**Computed shear modulus, density of states near the Fermi level and elastic constant C12 in crystals with the bcc structure**

The table lists the shear modulus, density of states near the Fermi level and elastic constant C12 of 7 crystals with the bcc structure, calculated with PBE in GPAW 26.7.0.

<table>
<tr><th>crystal</th><th>shear modulus (GPa)</th><th>DOS within 0.2 eV of the Fermi level (states/eV per atom)</th><th>C12 (GPa)</th></tr>
<tr><td>Rb</td><td>0.90</td><td>0.903</td><td>2.76</td></tr>
<tr><td>Na</td><td>2.73</td><td>0.457</td><td>7.26</td></tr>
<tr><td>Ba</td><td>5.77</td><td>1.257</td><td>7.35</td></tr>
<tr><td>Li</td><td>4.32</td><td>0.480</td><td>13.57</td></tr>
<tr><td>Tl</td><td>6.16</td><td>0.502</td><td>25.31</td></tr>
<tr><td>Sc</td><td>10.54</td><td>2.566</td><td>53.16</td></tr>
<tr><td>Cr</td><td>126.56</td><td>0.705</td><td>144.22</td></tr>
</table>

There is a tendency for a higher shear modulus to go with a higher elastic constant C12. One counterexample is Ba, whose shear modulus of 5.77 GPa is higher than that of Li (4.32 GPa), although its elastic constant C12, 7.35 GPa, is lower than the 13.57 GPa of Li.